Computed lattice parameter b and lattice parameter a in crystals of space group Pmmm

Shown below are 8 crystals of space group Pmmm with their lattice parameter b and lattice parameter a. All values were calculated with optB86b-vdW using VASP.

```
crystal      b (Å)  a (Å)
Ti3TaSi4    4.3838  3.579
VNi4Mo      3.5855  2.566
NiPdPtRu    3.7934  3.789
ZrTi2TaSi4  4.5127  3.668
Zn2NiPd     3.3027  2.805
NiCuPdSn    3.8009  3.762
HfTiSiGe    4.7033  3.792
CoNiPdPt    3.7885  3.605
```

The lattice parameter b generally follows the lattice parameter a. A larger lattice parameter a usually comes with a larger lattice parameter b, though not in every case. One counterexample is NiPdPtRu, whose lattice parameter a of 3.789 Å is larger than that of Ti3TaSi4 (3.579 Å), although its lattice parameter b, 3.7934 Å, is smaller than the 4.3838 Å of Ti3TaSi4.